# Calculated maximum zone-centre phonon frequency without LO shift, bulk modulus, Young's modulus and minimum optical phonon frequency of crystals that contain nickel

The table lists the maximum zone-centre phonon frequency without LO shift, bulk modulus, Young's modulus and minimum optical phonon frequency of 13 crystals that contain nickel, calculated with PET-OMat-S in UPET 0.3.1.

| crystal | max. phonon at Γ, no LO shift (cm⁻¹) | bulk modulus (GPa) | Young's modulus (GPa) | min. optical phonon at Γ (cm⁻¹) |
|---|---|---|---|---|
| NiAg3 (P4/mmm) | 204.5 | 105.16 | 74.8 | 88.2 |
| TiAl2Ni (Pmc2_1) | 402.1 | 121.18 | 87.2 | 90.8 |
| Al5Ni2Cu3 (Cm) | 379.1 | 124.72 | 172.3 | 106.2 |
| MnNi2Cu2 (I4/mmm) | 270.7 | 127.20 | 156.8 | 121.6 |
| NiCu2Sn (F-43m) | 200.2 | 128.04 | 75.7 | 140.1 |
| Ni4CuAgSn2 (Pm) | 230.3 | 138.91 | 113.5 | 56.6 |
| Mn3Co3Ni2N2 (P4mm) | 668.6 | 144.41 | 171.9 | 98.3 |
| Al6Co2Ni3Cu (Cm) | 360.9 | 154.89 | 174.0 | 106.7 |
| Ni2PtIrSi2Ge2 (Pm) | 373.8 | 159.58 | 178.2 | 93.9 |
| NbNiGe (P6_3mc) | 261.4 | 166.79 | 202.1 | 136.9 |
| Co3Ni3Ru2 (P-4m2) | 235.7 | 172.04 | 237.2 | 133.8 |
| Mn2CoNi (Pmmm) | 289.8 | 172.81 | 285.5 | 176.2 |
| Co2NiCu2Ru3 (C222) | 268.5 | 193.57 | 231.1 | 92.5 |

In most cases, a higher bulk modulus goes with a higher Young's modulus. The tendency does not hold for Ni4CuAgSn2 and Al5Ni2Cu3. The bulk modulus of Ni4CuAgSn2 is higher, 138.91 GPa against 124.72 GPa, but its Young's modulus, 113.5 GPa, is lower than that of Al5Ni2Cu3, 172.3 GPa.